Elastic constant C44, elastic constant C12, elastic constant C11 and maximum zone-centre phonon frequency without LO shift results for crystals of space group Im-3m

For 10 crystals of space group Im-3m, the elastic constant C44, elastic constant C12, elastic constant C11 and maximum zone-centre phonon frequency without LO shift were calculated at the MACE-MPA-0 level in MACE 0.3.16. The results are tabulated below.

| crystal | C44 (GPa) | C12 (GPa) | C11 (GPa) | max. phonon at Γ, no LO shift (cm⁻¹) |
|---|---|---|---|---|
| NbIn7 | 21.14 | 61.68 | 42 | 133.0 |
| Ca3Cd8 | 22.28 | 31.62 | 50 | 155.5 |
| AgTe3 | 11.25 | 20.14 | 101 | 100.5 |
| Ti3AlCu4 | 75.74 | 114.21 | 116 | 260.5 |
| Al5Co3 | 121.27 | 137.04 | 195 | 438.6 |
| Al7Pd3 | 34.46 | 78.57 | 200 | 347.3 |
| Ti3AlCo4 | 82.00 | 138.72 | 216 | 333.1 |
| Ta7W | 41.00 | 187.64 | 295 | 157.5 |
| V7Ru | 53.31 | 148.63 | 324 | 268.0 |
| NbMo7 | 80.03 | 187.34 | 517 | 251.9 |

The highest maximum zone-centre phonon frequency without LO shift in the table belonged to Al5Co3, at 438.6 cm⁻¹, and the lowest to AgTe3, at 100.5 cm⁻¹. As a rule, where the maximum zone-centre phonon frequency without LO shift was higher, the elastic constant C44 was higher too. Against the tendency, Al7Pd3 shows a higher maximum zone-centre phonon frequency without LO shift than NbMo7 (347.3 cm⁻¹ vs. 251.9 cm⁻¹), while its elastic constant C44 is lower (34.46 GPa vs. 80.03 GPa).